# Table of mean nearest-neighbour distance, band gap and density for crystals that contain selenium

Recorded below are the mean nearest-neighbour distance, band gap and density of 13 crystals that contain selenium. Every value was calculated with HSE06 using the unnamed code.

```
crystal,structure,mean nearest-neighbour distance (Å),band gap (eV),density (g/cm³)
Mg2AlCuSe4,I-42m,2.454,2.7,3.913
Al3AgAs2Se2,P-4m2,2.467,2.1,4.310
Sc3AgAs2Se2,P-4m2,2.613,1.9,4.066
InSe,Pnnm,2.639,1.8,5.716
ZnAlCuSe3,Cm,2.400,1.7,4.858
ZnCd4Te4Se,I-4m2,2.744,1.5,5.605
La2NiSe4,I4/mmm,2.634,1.3,6.243
ZnCu2GeTe2Se2,P1,2.470,1.0,5.693
CdSe,P6_222,2.686,0.8,6.185
In2Cu2TeSeS2,P1,2.423,0.5,5.326
AlInSe2,P4/mmm,2.818,0.0,5.473
TiSe,WC type,2.578,0.0,6.315
MgWSe4,P2/c,2.448,0.0,6.142
```

The band gap and the density broadly run against each other: crystals whose band gap is larger mostly have a lower density. A departure from this is found for La2NiSe4 and AlInSe2. Although the band gap of La2NiSe4 is larger (1.3 eV versus 0.0 eV), its density is higher (6.243 g/cm³ versus 5.473 g/cm³). Of the crystals in the table, TiSe has the highest density, at 6.315 g/cm³, and Mg2AlCuSe4 the lowest, at 3.913 g/cm³. For the 4 crystals that contain aluminium, the mean density comes to 4.638 g/cm³. The remaining crystals average 5.699 g/cm³.